Crystals that contain oxygen compared by volume per atom, density and formation energy

Here are 18 crystals that contain oxygen, each with its volume per atom, density and formation energy as calculated by SevenNet-0. The calculations were run in SevenNet.

```
crystal	volume per atom (Å³)	density (g/cm³)	formation energy (eV/atom)
Ti2O3 (R-3c)	10.6	4.52	-2.9315
RuO2 (rutile)	10.8	6.82	-1.0265
ScAl2InO6 (P-3m1)	10.9	4.70	-2.8052
Zr2HfTiO8 (I-4)	11.3	6.57	-3.3267
Mg5CdO6 (Cm)	12.2	3.75	-2.3676
CuSeO4 (Cmcm)	12.7	4.52	-0.5706
La2GaInO6 (R-3)	13.3	6.97	-2.5972
LaY5Al2O12 (Cm)	13.8	5.00	-3.4442
LaGa2Ag3O6 (C2/m)	14.6	6.62	-1.5032
ZrNbPb2O6 (R3m)	14.6	7.91	-2.1947
Sr4Hf3O10 (I4/mmm)	14.7	6.93	-3.3275
Ba2ZrHfO6 (Fm-3m)	15.1	7.04	-3.3467
SrAgOF (P4/nmm)	16.2	5.91	-1.9899
TlAuO2 (P6_3/mmc)	17.2	10.44	-0.4801
Th4SeS3O4 (I4mm)	18.4	8.80	-3.0278
SnSiO4 (C2/m)	20.0	2.91	-2.0542
YTeO (Cmce)	21.2	6.08	-2.3813
KAsCO (R3m)	29.0	2.03	-0.4485
```

The formation energy does not appear to follow the volume per atom in any clear way for this set of crystals. No crystal here exceeds KAsCO in volume per atom, which reaches 29.0 Å³, and none falls below Ti2O3, at 10.6 Å³. The crystals Ti2O3 and RuO2 have nearly the same volume per atom, 10.6 Å³ and 10.8 Å³, yet their formation energy differs clearly: −2.9315 eV/atom against −1.0265 eV/atom.